Calculations with MACE-MPA-0 in MACE gave the Debye temperature and volume per atom for 11 crystals that contain nickel, which are tabulated below.

```
crystal,structure,elastic Debye temperature (K),volume per atom (Å³)
Ni2SnBi,P-6m2,259,18.769
Hf2TiNiSi4,Pm,354,15.213
NbNi2Si2,I4/mmm,460,12.869
CoNi3Si3Ge,Pm,479,12.334
Mn2Ni3Cu3,P-4m2,427,12.062
Ni4Pd,R-3m,443,11.981
Ni5Pd,P2/m,443,11.762
Mn6NiIr,P-6m2,455,11.543
TiNi2O4,spinel,573,10.714
VAlNi2O6,R3,635,9.655
Ni2CuO3,Cmmm,583,9.525
```

In general, a larger volume per atom went together with a lower Debye temperature, although not in every case. One deviation concerned CoNi3Si3Ge and Ni5Pd. Although CoNi3Si3Ge had the larger volume per atom, with 12.334 Å³ against 11.762 Å³, its Debye temperature (479 K) was higher than that of Ni5Pd (443 K).

Averaged over the 3 crystals that contain oxygen, the Debye temperature was 597 K. The remaining crystals averaged 415 K. The highest Debye temperature in the table was found for VAlNi2O6, at 635 K, and the lowest for Ni2SnBi, at 259 K.